Calculations with WC, run in FLEUR, supply the Fermi velocity, net spin moment per atom and degree of spin polarisation near the Fermi level of the 10 crystals that contain tellurium in the table. The structures we use had previously been relaxed with a different method, PBEsol. The mean atomic mass does not come from the calculations but follows directly from the formula.

<table>
<tr><th>crystal</th><th>structure</th><th>mean Fermi velocity (×10⁵ m/s)</th><th>mean atomic mass (u)</th><th>net moment per atom (μB)</th><th>degree of spin polarisation (%)</th></tr>
<tr><td>NdTlTe2</td><td>R-3m</td><td>0.317</td><td>151</td><td>0.761</td><td>98.72</td></tr>
<tr><td>CsNdTe2</td><td>R-3m</td><td>0.263</td><td>133</td><td>0.750</td><td>100.00</td></tr>
<tr><td>RbSmTe2</td><td>R-3m</td><td>0.704</td><td>123</td><td>1.261</td><td>94.72</td></tr>
<tr><td>RbNdTe2</td><td>R-3m</td><td>0.263</td><td>121</td><td>0.750</td><td>100.00</td></tr>
<tr><td>Eu2TeS</td><td>P4/mmm</td><td>0.622</td><td>116</td><td>3.471</td><td>94.43</td></tr>
<tr><td>KNdTe2</td><td>R-3m</td><td>0.264</td><td>110</td><td>0.750</td><td>100.00</td></tr>
<tr><td>FeTe</td><td>rock salt</td><td>2.149</td><td>92</td><td>1.318</td><td>76.80</td></tr>
<tr><td>MnTe</td><td>zinc blende</td><td>2.045</td><td>91</td><td>2.419</td><td>57.00</td></tr>
<tr><td>MnTe</td><td>wurtzite</td><td>1.342</td><td>91</td><td>2.446</td><td>71.88</td></tr>
<tr><td>VCuTeSe</td><td>Pmm2</td><td>2.506</td><td>80</td><td>0.500</td><td>99.95</td></tr>
</table>

- On the whole, the net spin moment per atom falls as the degree of spin polarisation near the Fermi level rises: where the degree of spin polarisation near the Fermi level is higher, the net spin moment per atom is mostly smaller.
- Compare CsNdTe2 with VCuTeSe: the degree of spin polarisation near the Fermi level of CsNdTe2, 100.00 %, exceeds that of VCuTeSe, 99.95 %, yet the net spin moment per atom of CsNdTe2, 0.750 μB, is larger than the 0.500 μB of VCuTeSe.
- We also find the reverse behaviour for Eu2TeS and MnTe (zinc blende): the degree of spin polarisation near the Fermi level of Eu2TeS (94.43 %) is higher than that of MnTe (zinc blende) (57.00 %), but the net spin moment per atom of Eu2TeS (3.471 μB) is larger than that of MnTe (zinc blende) (2.419 μB).
- With almost equal degree of spin polarisation near the Fermi level (94.72 % for RbSmTe2, 94.43 % for Eu2TeS), the two crystals still reach quite different values of net spin moment per atom, 1.261 μB and 3.471 μB.
- Averaged over the 4 crystals that contain neodymium, the net spin moment per atom comes to 0.753 μB, compared with 1.903 μB for the rest.
- VCuTeSe has the smallest net spin moment per atom of the set and Eu2TeS the largest, with 0.500 μB and 3.471 μB.